Table of substitution energy and distance to the site's neighbours for indium-doped crystals

We calculated the substitution energy and distance to the site's neighbours of 7 indium-doped crystals with r2SCAN in the unnamed code. The table reports the results.

| crystal | crystal structure | defect | substitution energy (eV) | mean distance to neighbours (Å) |
|---|---|---|---|---|
| MgSiO3 | R-3 | In-doped, cell of 40 atoms | 6.854 | 2.090 |
| NiSi2 | fluorite | In-doped, cell of 48 atoms | 5.256 | 2.628 |
| Ge3SnTe3Se | Pm | In-doped, cell of 32 atoms | -0.108 | 3.119 |
| Ge2Sn3 | Cm | In-doped, cell of 30 atoms | -0.132 | 3.144 |
| FeCo | CsCl type | In-doped, cell of 32 atoms | 1.089 | 2.586 |
| Ag | fcc | In-doped, cell of 27 atoms | -0.154 | 2.930 |
| BaSn3S4 | Pm | In-doped, cell of 32 atoms | 0.298 | 2.614 |

Where the distance to the site's neighbours is larger, the substitution energy is usually lower. The tendency does not hold for In-doped NiSi2 and In-doped FeCo. Although the distance to the site's neighbours is larger for In-doped NiSi2, at 2.628 Å compared with 2.586 Å, its substitution energy of 5.256 eV is higher than the 1.089 eV of In-doped FeCo. In-doped NiSi2 and In-doped FeCo have nearly the same distance to the site's neighbours, 2.628 Å and 2.586 Å. Their substitution energies differ clearly, at 5.256 eV and 1.089 eV. The 3 crystals that contain tin have a mean distance to the site's neighbours of 2.959 Å. The others average 2.558 Å. The distance to the site's neighbours is largest for In-doped Ge2Sn3 (3.144 Å). It is smallest for In-doped MgSiO3 (2.090 Å).

The defects are taken as neutral. Any atom added or removed is exchanged with its pure element.